Table of formation energy, volume per atom and density for crystals that contain aluminium

Values of formation energy, volume per atom and density for 9 crystals that contain aluminium. They were calculated in UPET 0.3.1 with PET-MAD-S 1.6. The column for mean atomic mass is not computed. It is taken from the chemical formula.

```
crystal      structure  formation energy (eV/atom)  volume per atom (Å³)  density (g/cm³)  mean atomic mass (u)
AlGa7Sb4As4         Pm                      -0.327                 25.82            5.233                  81.4
CaLiAlP2          Pmmm                      -0.346                 23.68            1.907                  27.2
AlGa5In2As8      I-4m2                      -0.430                 24.19            5.168                  75.3
Al5In2As7        I-4m2                      -0.535                 24.39            4.324                  63.5
Al3Os2          I4/mmm                      -0.560                 13.68           11.199                  92.3
Al3AsP2           P3m1                      -0.690                 21.30            2.830                  36.3
Al7AsP6            R3m                      -0.717                 20.85            2.558                  32.1
AlP           wurtzite                      -0.731                 20.59            2.337                  29.0
NbAl2Ru3         P-3m1                      -0.751                 14.14            8.811                  75.0
```

The highest formation energy is that of AlGa7Sb4As4, at -0.327 eV/atom. The lowest formation energy is that of NbAl2Ru3, at -0.751 eV/atom. Formation energy and volume per atom tend to rise together. Where the formation energy is higher, the volume per atom is mostly larger. CaLiAlP2 goes against this: its formation energy is higher than that of Al5In2As7 (-0.346 eV/atom against -0.535 eV/atom), yet its volume per atom is smaller (23.68 Å³ against 24.39 Å³).